Minimum optical phonon frequency, electronic permittivity, maximum zone-centre phonon frequency without LO shift and density in crystals that contain silver

Below are 6 crystals that contain silver. For each, the table gives minimum optical phonon frequency, electronic permittivity, maximum zone-centre phonon frequency without LO shift and density, calculated with r2SCAN in the unnamed plane-wave code.

```
crystal     structure  min. optical phonon at Γ (cm⁻¹)  electronic relative permittivity  max. phonon at Γ, no LO shift (cm⁻¹)  density (g/cm³)
AlAgSe2          P3m1                               42                               8.2                                   362             5.68
Zn2AlAgTe4      I-42m                               44                               7.8                                   311             5.44
AgGaS2          I-42d                               34                               6.2                                   359             4.66
Mg2AlAgTe4      I-42m                               41                               6.0                                   307             4.46
AlAgSiS4          I-4                               65                               4.9                                   524             3.12
AgCSN             R3m                               51                               3.4                                  2204             3.03
```

The order by density is exactly the order by electronic permittivity. No crystal is out of place. A mean density of 3.60 g/cm³ holds for the 3 crystals that contain sulfur. The remaining crystals average 5.19 g/cm³. AlAgSe2 has the highest density in the table, at 5.68 g/cm³. AgCSN has the lowest density, at 3.03 g/cm³. Keep in mind one limit. These calculations cannot tell whether every crystal here can be made. Some of them exist only on paper.